## Crystals of space group P4/nmm that contain nitrogen: calculated elastic constant C44, lattice parameter a and Debye temperature

Each row of the table below is one of 11 crystals of space group P4/nmm that contain nitrogen. The columns give the elastic constant C44, lattice parameter a and Debye temperature, which we calculated with MACE-MPA-0 in MACE.

| crystal | C44 (GPa) | a (Å) | elastic Debye temperature (K) |
|---|---|---|---|
| ZrNbCN | 124 | 3.2026 | 656.07 |
| HfTaN | 56 | 3.0829 | 287.06 |
| TiVN | 106 | 3.0349 | 681.14 |
| CrMoN | 66 | 2.9923 | 498.16 |
| TaNbN | 49 | 3.1470 | 352.30 |
| ScInN2 | 116 | 3.2756 | 574.73 |
| YScN2 | 140 | 3.3578 | 719.96 |
| CrWN | 45 | 2.9623 | 363.22 |
| NbCr2WN2 | 74 | 3.0303 | 468.12 |
| TaCrN | 108 | 3.0353 | 470.71 |
| ZrHfN2 | 104 | 3.2338 | 510.22 |

Next we compared the lattice parameter a with the elastic constant C44. Crystals with a larger lattice parameter a mostly had a higher elastic constant C44 as well, though not in every case. The trend did not hold for every pair. TaNbN had the larger lattice parameter a (3.1470 Å against 3.0349 Å), yet its elastic constant C44 (49 GPa) was lower than that of TiVN (106 GPa). Looking down the lattice parameter a column, we found the largest value for YScN2 (3.3578 Å) and the smallest for CrWN (2.9623 Å). The 4 crystals that contain chromium had a mean lattice parameter a of 3.0050 Å. For the other crystals the mean was 3.1907 Å.